A table of minimum direct gaps for crystals of two elements

The following table gives 12 crystals of two elements together with their minimum direct gaps, as obtained from r2SCAN calculations run in GPAW 26.7.0. The structures themselves come from an earlier relaxation with PBEsol, not from the method used for the properties. The mean atomic mass was not obtained from the calculations but simply worked out from each formula.

```
crystal    structure  mean atomic mass (u)  minimum direct gap (eV)
BaTe3        P-42_1m                 130.0                      0.9
SnC      zinc blende                  65.4                      1.1
AlAs     zinc blende                  51.0                      2.6
SnO2          P6_222                  50.2                      2.7
K3As        P6_3/mmc                  48.1                      0.6
ZrO2          P3_121                  41.1                      5.2
GeO2        P4_12_12                  34.9                      4.1
AlP      zinc blende                  29.0                      4.0
CaF2            Pnnm                  26.0                      7.6
NaF         P6_3/mmc                  21.0                      6.3
SiO2        P4_12_12                  20.0                      6.3
SiO2        I4_1/amd                  20.0                      7.8
```

The minimum direct gap ranges from 0.6 eV for K3As up to 7.8 eV for SiO2 (I4_1/amd). The mean atomic mass runs against the minimum direct gap here. In most pairs of crystals, the one with the larger minimum direct gap has the lower mean atomic mass.

Look at SnC and K3As to see that the rule is not strict: SnC has a larger minimum direct gap (1.1 eV against 0.6 eV), but a higher mean atomic mass (65.4 u against 48.1 u). ZrO2 and AlP likewise do not follow this pattern. With 5.2 eV, ZrO2 has a larger minimum direct gap than AlP, which has 4.0 eV, but the mean atomic mass of ZrO2 (41.1 u) is higher than that of AlP (29.0 u).